## Computed maximum shift of a host atom, defect formation energy and gap between filled and empty levels of point defects in crystals that contain fluorine

The following table covers 8 point defects in crystals that contain fluorine and gives their maximum shift of a host atom, defect formation energy and gap between filled and empty levels as calculated with PBEsol in GPAW 26.7.0.

| crystal | crystal structure | defect | max. shift of a host atom (Å) | defect formation energy (eV) | gap between filled and empty levels (eV) |
|---|---|---|---|---|---|
| SrF2 | fluorite | F vacancy, cell of 23 atoms | 0.021 | 6.54 | 0.5 |
| GaF3 | R-3c | F interstitial, cell of 33 atoms | 0.386 | 1.81 | 1.7 |
| BaIF | P4/nmm | I interstitial, cell of 25 atoms | 1.475 | 2.79 | 0.0 |
| MnNiF4 | Cmmm | F interstitial, cell of 25 atoms | 0.705 | -1.00 | 0.0 |
| FeF2 | P4_2/mnm | F vacancy, cell of 23 atoms | 0.137 | 5.11 | 0.0 |
| CaCrF4 | I4/mcm | F vacancy, cell of 23 atoms | 0.119 | 5.65 | 0.7 |
| Cs2AgBiF6 | Fm-3m | Ag-on-Cs antisite, cell of 30 atoms | 0.919 | 4.38 | 2.2 |
| LuYF6 | P2/m | F vacancy (next to 3 F, 2 Lu and 1 Y), cell of 31 atoms | 0.282 | 6.41 | 0.8 |

In general, where the maximum shift of a host atom is larger, the defect formation energy is lower. One exception is the I interstitial in BaIF compared with the F interstitial in MnNiF4. Its maximum shift of a host atom is larger (1.475 Å against 0.705 Å), while its defect formation energy is higher (2.79 eV against -1.00 eV). Another exception involves the Ag-on-Cs antisite in Cs2AgBiF6 and the F interstitial in GaF3. The Ag-on-Cs antisite in Cs2AgBiF6 shows the larger maximum shift of a host atom, 0.919 Å versus 0.386 Å, but its defect formation energy of 4.38 eV is higher than the 1.81 eV of the F interstitial in GaF3. The maximum shift of a host atom ranges from 0.021 Å for the F vacancy in SrF2 up to 1.475 Å for the I interstitial in BaIF.

Defect energies refer to neutral defects, with atoms exchanged with the pure elements.